### The surface energy, density of states near the Fermi level and work function of films with (001) faces that contain indium

This table collects the surface energy, density of states near the Fermi level and work function of 6 films with (001) faces that contain indium. Each value was calculated in Quantum ESPRESSO 7.5 with PBEsol.

| crystal | crystal structure | film | surface energy (J/m²) | DOS within 0.2 eV of the Fermi level (states/eV per atom) | work function (eV) |
|---|---|---|---|---|---|
| In2Cd(001) | C2/m | 22.8 Å | 0.411 | 0.44 | 4.06 |
| In(001) | I4/mmm | 4.5 Å | 0.579 | 0.70 | 4.07 |
| In4Au(001) | Ccce | 9.6 Å | 0.703 | 0.37 | 3.90 |
| InAu3(001) | Pmmn | 10.3 Å | 0.765 | 0.34 | 4.67 |
| InN(001) | rock salt | 7.0 Å | 0.929 | 0.13 | 4.32 |
| VInO3(001) | Pnma | 7.8 Å | 0.988 | 0.37 | 4.01 |

The surface energy ranges from 0.411 J/m² for In2Cd(001) to 0.988 J/m² for VInO3(001). For most pairs of crystals, the one with the higher density of states near the Fermi level has the lower surface energy. The comparison of VInO3(001) with InAu3(001) departs from the trend: the density of states near the Fermi level is 0.37 states/eV per atom for VInO3(001) and 0.34 states/eV per atom for InAu3(001), but the surface energy is 0.988 J/m² and 0.765 J/m², so VInO3(001) has the higher value.